### Computed density of states near the Fermi level and mean nearest-neighbour distance for films with (001) faces

Using PBEsol in VASP, we calculated the density of states near the Fermi level and mean nearest-neighbour distance of 8 films with (001) faces, and the results are listed below.

\begin{tabular}{lrrrr}
\hline
crystal & crystal structure & film & DOS within 0.2 eV of the Fermi level (states/eV per atom) & mean nearest-neighbour distance (Å) \\
\hline
ZrNb(001) & P2\_1/m & 5.7 Å & 1.668 & 2.73 \\
VNiPt(001) & – & 8 Å, Pt at the surface & 1.071 & 2.45 \\
TiSi2(001) & Fddd & 6.4 Å & 0.878 & 2.53 \\
W2Mo(001) & I4/mmm & 14.2 Å & 0.808 & 2.67 \\
Fe(001) & fcc & 5.5 Å & 0.804 & 2.41 \\
Cu5Pt(001) & P2/m & 12.5 Å & 0.392 & 2.52 \\
NbC(001) & rock salt & 6.7 Å & 0.391 & 2.15 \\
LiAg2(001) & P2/m & 6.9 Å & 0.336 & 2.81 \\
\hline
\end{tabular}

Knowing the mean nearest-neighbour distance of a crystal in this set tells you little about its density of states near the Fermi level.